So far I have finished 9 films with (001) faces. The table shows their surface energy and mean nearest-neighbour distance, all calculated with PBEsol in GPAW.

```
crystal       crystal structure    film  surface energy (J/m²)  mean nearest-neighbour distance (Å)
CsSrBr3(001)               Pnma  12.1 Å                    0.2                                 3.08
PbSe(001)             rock salt  15.2 Å                    0.3                                 2.93
RbFeS2(001)                C2/c   7.2 Å                    0.6                                 2.40
Ga(001)                    Cmce  13.4 Å                    0.7                                 2.49
CuAuSn(001)              I4/mmm  12.8 Å                    0.8                                 2.71
YInN2(001)             I4_1/amd   7.0 Å                    1.1                                 2.29
MgF2(001)                rutile   4.6 Å                    1.1                                 1.90
TiNiSi2(001)               Pmmn   9.7 Å                    1.4                                 2.36
AlMoB(001)                 Cmcm  10.8 Å                    3.1                                 2.14
```

On the whole, a smaller mean nearest-neighbour distance is mostly found in the crystals whose surface energy is higher. I note an exception in CuAuSn(001) compared with RbFeS2(001): its surface energy is higher (0.8 J/m² versus 0.6 J/m²), while its mean nearest-neighbour distance is larger (2.71 Å versus 2.40 Å). CsSrBr3(001) comes out with the largest mean nearest-neighbour distance in the table, 3.08 Å, while the smallest mean nearest-neighbour distance, 1.90 Å, belongs to MgF2(001).